# Crystals that contain iron and their calculated elastic constant C44 and volume per atom

Calculations with SevenNet-l3i5 in SevenNet 0.13.0 supply the elastic constant C44 and volume per atom of 12 crystals that contain iron, and these values make up the table below.

```
crystal,structure,C44 (GPa),volume per atom (Å³)
TaMnFe4,P-6m2,67.3,12.4
Fe6SiSn,R-3m,35.6,12.5
Fe2Re,P6_3/mmc,106.9,11.8
FeCo2Ni,P4/mmm,160.3,10.3
FeCo2Ni,P-6m2,90.7,10.7
LiAlFe4Se8,F-43m,17.0,19.4
CrAlFe2,Heusler,80.4,11.4
Fe3Co10Pt,P3m1,103.3,11.1
FeNi6Pt,P4/mmm,111.4,11.4
Zn2FeSi,Heusler,35.7,14.2
Fe3Pt2,P4/mmm,37.3,13.5
MnFeCo3Ni3,P-4m2,134.7,11.0
```

The largest volume per atom in the table belongs to LiAlFe4Se8 (19.4 Å³), the smallest to FeCo2Ni (P4/mmm) (10.3 Å³). On the whole, crystals with a larger volume per atom have a lower elastic constant C44. Consider, as a counterexample, FeNi6Pt and FeCo2Ni (P-6m2). The volume per atom is 11.4 Å³ for FeNi6Pt and 10.7 Å³ for FeCo2Ni (P-6m2), whereas the elastic constant C44 is 111.4 GPa and 90.7 GPa, so the elastic constant C44 of FeNi6Pt is higher despite its larger volume per atom. The mean volume per atom is 10.8 Å³ among the 4 crystals that contain cobalt and 13.3 Å³ among the rest.